## Computed Poisson's ratio, longitudinal speed of sound and minimum optical phonon frequency for crystals that contain antimony

Here we look at 8 crystals that contain antimony. For each one, the Poisson's ratio, longitudinal speed of sound and minimum optical phonon frequency were computed with MACE-MPA-0, using MACE 0.3.16, and the results are collected in the table.

| crystal | structure | Poisson's ratio | longitudinal speed of sound (km/s) | min. optical phonon at Γ (cm⁻¹) |
|---|---|---|---|---|
| Ru3Sb | Pmmn | 0.3664 | 5.249 | 35.5 |
| InNi2CuSb | P3m1 | 0.3096 | 4.381 | 76.7 |
| Al4InSbAs4 | Imm2 | 0.3129 | 4.982 | 52.1 |
| TaNb2SbO10 | Pm | 0.3306 | 6.760 | 37.9 |
| AlGa4Sb5 | I-4 | 0.2820 | 4.066 | 69.0 |
| Lu2BiSb | R-3m | 0.2639 | 3.234 | 82.6 |
| Pt4SbAs7 | R3 | 0.2891 | 4.539 | 86.9 |
| Mg14InSb | P-6m2 | 0.3276 | 4.792 | 50.4 |

As a rough rule, crystals with a higher Poisson's ratio tend to have a lower minimum optical phonon frequency. Not every pair follows this rule. InNi2CuSb has a higher Poisson's ratio than AlGa4Sb5 (0.3096 against 0.2820), yet its minimum optical phonon frequency is higher: 76.7 cm⁻¹ against 69.0 cm⁻¹. Compare InNi2CuSb and Al4InSbAs4. Their Poisson's ratio is almost identical (0.3096 and 0.3129), while their minimum optical phonon frequency differs clearly (76.7 cm⁻¹ and 52.1 cm⁻¹). Scanning the minimum optical phonon frequency column, you will find the largest value for Pt4SbAs7, at 86.9 cm⁻¹, and the smallest for Ru3Sb, at 35.5 cm⁻¹.